The table lists volume per atom and band gap for 8 crystals that contain scandium, calculated with PBEsol in the unnamed code. Only the mean atomic mass is not a calculated quantity, as it is set by the formula.

```
crystal	structure	mean atomic mass (u)	volume per atom (Å³)	band gap (eV)
NaScZn4P4	P2/m	45	17.32	0.0
Ba2Sc3GaO8	P3	43	17.49	3.3
Sc2Al3Ga	R-3m	40	17.46	0.0
Sc4GaInN6	Cmmm	37	11.16	0.4
CaSc2NbO6	R32	32	12.12	0.0
ScGa2BN4	Cm	31	10.53	2.1
Sc2AlN3	Immm	26	10.29	0.4
ScB2N3	C2/m	18	8.79	0.0
```

- Values of volume per atom run from 8.79 Å³ (ScB2N3) up to 17.49 Å³ (Ba2Sc3GaO8).
- Where the volume per atom is larger, the mean atomic mass is usually higher too.
- This does not hold for Ba2Sc3GaO8 and NaScZn4P4. Although Ba2Sc3GaO8 has the larger volume per atom (17.49 Å³ against 17.32 Å³), its mean atomic mass of 43 u is lower than the 45 u of NaScZn4P4.